Below are 9 crystals of space group P3m1 with their volume per atom and formation energy. All values are calculated: r2SCAN, run in the unnamed plane-wave code.

| crystal | volume per atom (Å³) | formation energy (eV/atom) |
|---|---|---|
| MgCd2SnO4 | 15.8 | −1.44 |
| HfNbN | 14.5 | −1.20 |
| HfRuN | 13.4 | −0.55 |
| GaInAs2 | 25.6 | −0.38 |
| AlWMoC | 13.1 | −0.07 |
| InBP2 | 18.2 | 0.08 |
| Si5C3 | 12.2 | 0.09 |
| Ag2AuSn | 19.5 | 0.10 |
| Si5Ge5C2 | 18.0 | 0.39 |

There is no obvious link between the volume per atom and the formation energy in these data.